Listed here are 9 crystals of four elements together with their longitudinal speed of sound and Young's modulus. The values were computed with PBEsol in VASP 6.6.1.

```json
[
  {"crystal": "HfSi4GeN8", "structure": "F-43m", "longitudinal speed of sound (km/s)": 8.70, "Young's modulus (GPa)": 363},
  {"crystal": "SiGe2PbO8", "structure": "Cmmm", "longitudinal speed of sound (km/s)": 7.10, "Young's modulus (GPa)": 276},
  {"crystal": "Al5CuRuW", "structure": "P4/mmm", "longitudinal speed of sound (km/s)": 6.45, "Young's modulus (GPa)": 250},
  {"crystal": "Zn2InPN4", "structure": "I-4", "longitudinal speed of sound (km/s)": 6.92, "Young's modulus (GPa)": 218},
  {"crystal": "Zn2GeSnN4", "structure": "Pc", "longitudinal speed of sound (km/s)": 6.48, "Young's modulus (GPa)": 204},
  {"crystal": "Al2Ga3AsP4", "structure": "Cm", "longitudinal speed of sound (km/s)": 6.30, "Young's modulus (GPa)": 121},
  {"crystal": "Ga2CuSbS2", "structure": "I-4m2", "longitudinal speed of sound (km/s)": 4.68, "Young's modulus (GPa)": 79},
  {"crystal": "Zn2HgTe2Se", "structure": "I-4m2", "longitudinal speed of sound (km/s)": 3.46, "Young's modulus (GPa)": 54},
  {"crystal": "NbAg3Te3Se", "structure": "R3m", "longitudinal speed of sound (km/s)": 2.61, "Young's modulus (GPa)": 32}
]
```

The highest Young's modulus in the table is that of HfSi4GeN8, at 363 GPa, and the lowest is that of NbAg3Te3Se, at 32 GPa. In general, the longitudinal speed of sound is higher where the Young's modulus is higher. One departure from this concerns Al5CuRuW and Zn2InPN4. Although the Young's modulus of Al5CuRuW is higher, at 250 GPa against 218 GPa, its longitudinal speed of sound is lower, at 6.45 km/s against 6.92 km/s. Of the crystals listed, 3 contain germanium. Their mean Young's modulus is 281 GPa, while that of the others is 126 GPa.